# Surface energy, electron affinity, band gap and ionisation energy across a set of films that contain magnesium

Each row of the table is one of 15 films that contain magnesium, and the columns give the surface energy, electron affinity, band gap and ionisation energy. These values were obtained by calculation with LDA in SIESTA 5.4.2.

| crystal | crystal structure | film | surface energy (J/m²) | electron affinity (eV) | band gap (eV) | ionisation energy (eV) |
|---|---|---|---|---|---|---|
| MgSnCS(11-20) | R3m | 5.7 Å | -0.081 | 3.5 | 0.2 | 3.657 |
| MgZnO2(110) | P4/mmm | 8.5 Å | 1.232 | 3.0 | 1.6 | 4.635 |
| CaMgS2(10-10) | R-3m | 6.7 Å | 1.255 | 3.3 | 1.8 | 5.011 |
| MgPbTeSe(11-20) | R3m | 4.3 Å | 0.394 | 3.2 | 2.0 | 5.219 |
| Mg4CdO5(010) | Immm | 4.3 Å | 1.074 | 2.9 | 2.4 | 5.305 |
| MgO(001) | rock salt | 8.5 Å | 1.302 | 1.3 | 4.0 | 5.347 |
| MgZn3O4(11-20) | P3m1 | 4.8 Å | 1.606 | 3.7 | 2.1 | 5.788 |
| MgCdTe2(11-20) | P3m1 | 9.1 Å | 0.373 | 3.6 | 2.2 | 5.820 |
| MgZnSe2(10-10) | P6_3mc | 10.8 Å | 0.638 | 4.1 | 1.8 | 5.854 |
| MgZnSeS(11-20) | P3m1 | 12.1 Å | 0.524 | 3.6 | 2.5 | 6.114 |
| MgZn2S3(010) | Cc | 17.2 Å | 0.741 | 3.4 | 2.8 | 6.211 |
| MgGeO3(001) | Pnma | 5.0 Å | 1.576 | 4.2 | 2.1 | 6.370 |
| Mg4Se3S(11-20) | R3m | 8.2 Å | 0.633 | 3.5 | 2.9 | 6.423 |
| MgCdS2(11-20) | P3m1 | 4.0 Å | 0.577 | 3.5 | 3.1 | 6.611 |
| MgF2(101) | rutile | 12.8 Å | 1.085 | 2.3 | 6.2 | 8.446 |

The largest band gap belongs to MgF2(101) (6.2 eV), the smallest to MgSnCS(11-20) (0.2 eV). A crystal with a higher ionisation energy will, more often than not, also have a larger band gap. Not every pair follows this rule. MgGeO3(001) has a higher ionisation energy than MgO(001) (6.370 eV against 5.347 eV), yet its band gap is smaller: 2.1 eV against 4.0 eV. A second case worth looking at involves MgZnSe2(10-10) and Mg4CdO5(010). Here MgZnSe2(10-10) has the higher ionisation energy, with 5.854 eV against 5.305 eV for Mg4CdO5(010). Its band gap, however, is smaller, at 1.8 eV compared with 2.4 eV for Mg4CdO5(010).